Computed band gap, mean nearest-neighbour distance and ionisation energy for sheets that contain selenium

All entries in the table come from WC calculations in GPAW and give the band gap, mean nearest-neighbour distance and ionisation energy of 8 sheets that contain selenium.

| crystal | band gap (eV) | mean nearest-neighbour distance (Å) | ionisation energy (eV) |
|---|---|---|---|
| PdSe2 | 1.423 | 2.41 | 5.4 |
| Ga6TeSe3S2 | 2.196 | 2.43 | 5.8 |
| ZrSe3 | 0.164 | 2.55 | 5.2 |
| ZrPtSnSe6 | 0.692 | 2.56 | 5.7 |
| Sn2SeS | 0.826 | 2.62 | 4.2 |
| MnSb2Te2Se2 | 0.190 | 2.80 | 4.8 |
| MnBi2Te2Se2 | 0.392 | 2.84 | 5.0 |
| Tl2Se | 1.042 | 2.98 | 4.3 |

The highest ionisation energy in the table belongs to Ga6TeSe3S2 (5.8 eV), the lowest ionisation energy to Sn2SeS (4.2 eV). The mean nearest-neighbour distance is usually smaller where the ionisation energy is higher. The trend does not hold for MnBi2Te2Se2 and Sn2SeS, among others: MnBi2Te2Se2 has the higher ionisation energy of the two (5.0 eV against 4.2 eV) but a larger mean nearest-neighbour distance (2.84 Å against 2.62 Å).